The table below lists the maximum shift of a host atom and gap between filled and empty levels of 8 oxygen vacancies in crystals that contain oxygen, all calculated at the PBEsol level with the unnamed plane-wave code.

| crystal | crystal structure | defect | max. shift of a host atom (Å) | gap between filled and empty levels (eV) |
|---|---|---|---|---|
| In2O3 | R3m | O vacancy (site 3 of 3), cell of 34 atoms | 0.3 | 0.000 |
| TiNiO3 | R-3 | O vacancy, cell of 39 atoms | 0.3 | 0.000 |
| NiO | P4_2/mmc | O vacancy, cell of 31 atoms | 0.1 | 0.000 |
| SrTiGeO5 | P2_1/c | O vacancy (site 4 of 5), cell of 31 atoms | 0.2 | 0.000 |
| TaAlO4 | Pbcn | O vacancy (next to 2 Al and 1 Ta), cell of 47 atoms | 0.1 | 0.866 |
| NaCu7O4 | C2/m | O vacancy (4-fold site), cell of 23 atoms | 0.4 | 0.937 |
| InCuO2 | R-3m | O vacancy, cell of 27 atoms | 0.4 | 1.195 |
| GaInO3 | Cm | O vacancy (site 2 of 6), cell of 29 atoms | 0.4 | 1.867 |

- If one separates the 3 crystals that contain indium from the others, the mean gap between filled and empty levels is 1.021 eV in the first group and 0.361 eV in the second.
- Taken as a whole, the table shows the gap between filled and empty levels increasing with the maximum shift of a host atom, albeit not in every case.
- Compare the O vacancy in In2O3 with the O vacancy in TaAlO4. With 0.3 Å against 0.1 Å, the O vacancy in In2O3 has a larger maximum shift of a host atom, yet its gap between filled and empty levels of 0.000 eV is smaller than the 0.866 eV of the O vacancy in TaAlO4.